The Fermi velocity and density of states at the Fermi level given here for 8 elemental crystals are computed values. They come from r2SCAN calculations carried out with the unnamed plane-wave code.

```
crystal	structure	mean Fermi velocity (×10⁵ m/s)	DOS at the Fermi level (states/eV per atom)
Au	P6_3/mmc	13.969	0.28
Cu	fcc	11.413	0.29
W	bcc	8.554	0.35
Mo	bcc	8.430	0.54
Co	fcc	5.488	0.62
Fe	fcc	4.653	0.76
Ru	fcc	7.078	1.04
Ni	P6_3/mmc	2.616	1.34
```

Of all crystals listed, Ni has the highest density of states at the Fermi level (1.34 states/eV per atom). Au has the lowest density of states at the Fermi level (0.28 states/eV per atom). The Fermi velocity generally decreases with increasing density of states at the Fermi level. This holds for most, though not necessarily all, of the crystals. Ru and Co run against this trend. Ru has the higher density of states at the Fermi level (1.04 states/eV per atom against 0.62 states/eV per atom). Yet its Fermi velocity is higher, at 7.078 ×10⁵ m/s against 5.488 ×10⁵ m/s.